### Table of band gaps, crystals that contain selenium

Calculations with LDA (VWN) in FLEUR MaX-R8.1 were carried out for 14 crystals that contain selenium. The table gives the resulting band gaps. All calculations start from geometries relaxed with PBE. The mean atomic mass is derived from the formula alone and does not come from the calculations.

```
crystal            band gap (eV)  mean atomic mass (u)
TaNbSe8 (P422)             0.000                  90.6
SeO2 (P4_2/mnm)            0.000                  37.0
CdSnSe2 (R-3m)             0.000                  97.3
EuZnSe2 (R-3m)             0.000                  93.8
Hg6SeS5 (C2/m)             0.000                 120.2
HgAsSe2 (R-3m)             0.000                 108.4
NbAu3Se4 (P-43m)           0.217                 125.0
NbAu3Se2S2 (Cmm2)          0.233                 113.2
Hg2Pb2Se3S (Pm)            0.275                 135.6
Pb6SeS5 (C2/m)             0.297                 123.5
Cd2SeS (P3m1)              0.403                  84.0
CdPbSeS (R3m)              0.952                 107.7
LuYSe2F2 (R-3m)            1.646                  76.6
CaSe (rock salt)           1.929                  59.5
```

Within this set, the mean atomic mass shows no evident dependence on the band gap.